### Summary of minimum direct gap, ionisation energy and electron affinity for films with (100) faces

Listed below are 6 films with (100) faces together with their minimum direct gap, ionisation energy and electron affinity. These values were obtained from LDA calculations in SIESTA. The calculations were performed on structures that had been relaxed beforehand with HSE06.

\begin{tabular}{lrrrrr}
\hline
crystal & crystal structure & film & minimum direct gap (eV) & ionisation energy (eV) & electron affinity (eV) \\
\hline
ScHfTaO6(100) & P4\_2nm & 7.2 Å & 3.406 & 7.826 & 4.5 \\
AlCu2BS4(100) & I-4 & 10.1 Å & 1.012 & 5.638 & 4.8 \\
SrCu2SiS4(100) & I-42m & 12.3 Å & 1.639 & 4.873 & 3.2 \\
CdSn4Se5(100) & I4/m & 9.3 Å & 0.839 & 4.579 & 4.1 \\
K2S3(100) & Cmc2\_1 & 10.8 Å & 1.357 & 4.571 & 3.2 \\
SrO2(100) & Cmcm & 5.2 Å & 3.203 & 3.829 & 0.6 \\
\hline
\end{tabular}

The ionisation energy ranges from 3.829 eV for SrO2(100) to 7.826 eV for ScHfTaO6(100). The data indicate that ionisation energy and electron affinity tend to increase together. A higher ionisation energy is mostly accompanied by a larger electron affinity. The tendency is not followed by ScHfTaO6(100) and AlCu2BS4(100). Here ScHfTaO6(100) has the higher ionisation energy, 7.826 eV compared with 5.638 eV, while its electron affinity of 4.5 eV is smaller than the value of 4.8 eV for AlCu2BS4(100).